### Crystals that contain indium: calculated elastic constant C33 and elastic constant C13

For 10 crystals that contain indium, the table lists the elastic constant C33 and elastic constant C13 as computed with SevenNet-l3i5. I ran all calculations in SevenNet 0.13.0.

| crystal | C33 (GPa) | C13 (GPa) |
|---|---|---|
| AlInCdO4 (R3m) | 276.7 | 117.09 |
| AlGaInN3 (I4mm) | 239.7 | 102.51 |
| Ga2InBiO6 (P-3m1) | 228.2 | 130.53 |
| In2Pd (P4/mmm) | 111.0 | 52.48 |
| MgGaInS4 (R3m) | 97.2 | 51.59 |
| In5SbAs3P (R3m) | 81.7 | 28.27 |
| In2SbP (P3m1) | 80.7 | 27.59 |
| In3CuAg (P3m1) | 73.0 | 48.54 |
| Sc2GaInSe6 (R3) | 35.9 | 20.84 |
| Sr5AlIn4 (P4/mmm) | 35.1 | 25.04 |

Ga2InBiO6 shows the highest elastic constant C13 in the table, 130.53 GPa, while Sc2GaInSe6 shows the lowest, 20.84 GPa. Crystals with a higher elastic constant C13 tend to have a higher elastic constant C33 as well. Compare Ga2InBiO6 and AlInCdO4. The elastic constant C13 of Ga2InBiO6 is higher (130.53 GPa against 117.09 GPa), but its elastic constant C33 is lower (228.2 GPa against 276.7 GPa), contrary to the tendency.